For 6 crystals of two elements, we collect here the volume per atom and density as obtained from rSCAN calculations carried out in GPAW.

| crystal | structure | volume per atom (Å³) | density (g/cm³) |
|---|---|---|---|
| Rb2Se | antifluorite | 43.440 | 3.184 |
| YIn3 | Cu3Au type | 24.429 | 7.364 |
| TiRu | CsCl type | 14.407 | 8.583 |
| Co3Ni | I4/mmm | 10.704 | 9.133 |
| Cu2Ru | CdI2 type | 12.413 | 10.174 |
| VRe | CsCl type | 13.818 | 14.249 |

- On the whole, the volume per atom is smaller where the density is higher, although the trend is not strict.
- An example of an exception is provided by VRe and Co3Ni. The density is higher for VRe (14.249 g/cm³) than for Co3Ni (9.133 g/cm³), but the volume per atom is larger for VRe, at 13.818 Å³ against 10.704 Å³.
- Density is the mean atomic mass divided by the volume per atom, so a larger volume can be offset by heavier atoms. This is what happens for VRe, whose atoms average 118.58 u, compared with 58.87 u for Co3Ni, making VRe the denser crystal.